Table: Young's modulus, bulk modulus and density of crystals that contain platinum

The 11 crystals that contain platinum in the following table were each treated with rVV10 in the unnamed plane-wave code, and the table shows the calculated Young's modulus, bulk modulus and density. Bear in mind that these calculations say nothing about whether every crystal here can be synthesised. Some are known only as computed structures.

<table>
<tr><th>crystal</th><th>structure</th><th>Young's modulus (GPa)</th><th>bulk modulus (GPa)</th><th>density (g/cm³)</th></tr>
<tr><td>PtSe2</td><td>CdI2 type</td><td>79.12</td><td>54.5</td><td>9.0</td></tr>
<tr><td>Pt2Sn3S10</td><td>C2/m</td><td>55.01</td><td>38.9</td><td>5.3</td></tr>
<tr><td>HfPtS4</td><td>P2/m</td><td>57.49</td><td>41.5</td><td>6.6</td></tr>
<tr><td>PtSnS4</td><td>P2/m</td><td>67.36</td><td>44.6</td><td>5.7</td></tr>
<tr><td>PtSnSe2S2</td><td>C2/m</td><td>53.53</td><td>37.7</td><td>6.2</td></tr>
<tr><td>PdPtSe4O10</td><td>P-1</td><td>45.67</td><td>28.2</td><td>5.4</td></tr>
<tr><td>PtSeS</td><td>Cm</td><td>81.81</td><td>52.5</td><td>8.3</td></tr>
<tr><td>Pt2SeSO2</td><td>Pm</td><td>113.14</td><td>82.3</td><td>9.6</td></tr>
<tr><td>HfPtSe4</td><td>P2/m</td><td>49.92</td><td>38.2</td><td>7.9</td></tr>
<tr><td>PtSe2O5</td><td>C2/c</td><td>44.52</td><td>27.9</td><td>6.0</td></tr>
<tr><td>PtSn3Se8</td><td>P-3m1</td><td>46.89</td><td>39.5</td><td>6.4</td></tr>
</table>

- The highest density here is that of Pt2SeSO2, 9.6 g/cm³, and the lowest is found for Pt2Sn3S10, 5.3 g/cm³.
- On the whole, the bulk modulus is higher where the density is higher.
- Compare HfPtSe4 with PtSnS4: HfPtSe4 has the higher density (7.9 g/cm³ against 5.7 g/cm³) but the lower bulk modulus (38.2 GPa against 44.6 GPa).
- Comparing PtSe2O5 with Pt2Sn3S10 gives another counter-example: the density of PtSe2O5 is 6.0 g/cm³ and that of Pt2Sn3S10 is 5.3 g/cm³, so PtSe2O5 has the higher density, but its bulk modulus is lower, at 27.9 GPa against 38.9 GPa.
- The 4 crystals that contain tin have a mean density of 5.9 g/cm³, compared with 7.5 g/cm³ for the others.